**A comparison of defect formation energy, outward shift of the neighbours and maximum shift of a host atom in point defects in crystals that contain indium**

Listed below are the defect formation energy, outward shift of the neighbours and maximum shift of a host atom of 7 point defects in crystals that contain indium, as obtained from calculations at the PET-MAD-S 1.6 level with UPET.

\begin{tabular}{lrrrrr}
\hline
crystal & crystal structure & defect & defect formation energy (eV) & mean outward shift of neighbours (Å) & max. shift of a host atom (Å) \\
\hline
AlGaInAs3 & P3m1 & Al vacancy, cell of 23 atoms & 4.1 & -0.038 & 0.2 \\
In4SbAs2P & Amm2 & In vacancy (next to 2 As and 2 P), cell of 31 atoms & 3.7 & -0.144 & 0.2 \\
AlIn2P3 & P-3m1 & In-on-P antisite (next to 6 In), cell of 24 atoms & 1.0 & 0.169 & 0.2 \\
AlGaIn2Sb4 & R3m & In-on-Ga antisite, cell of 32 atoms & -0.1 & 0.111 & 0.1 \\
GaIn2As3 & P3m1 & Ga-on-In antisite (site 2 of 2), cell of 24 atoms & -0.1 & -0.123 & 0.1 \\
ScIn3 & Cu3Au type & In vacancy, cell of 31 atoms & 0.1 & -0.064 & 0.1 \\
GaIn4AsP4 & R3m & As-on-P antisite (site 1 of 4), cell of 30 atoms & 0.0 & 0.059 & 0.1 \\
\hline
\end{tabular}

In the majority of cases, the crystals of higher defect formation energy are also those of larger maximum shift of a host atom. The defects are neutral, and their energies refer to atoms exchanged with the pure elements.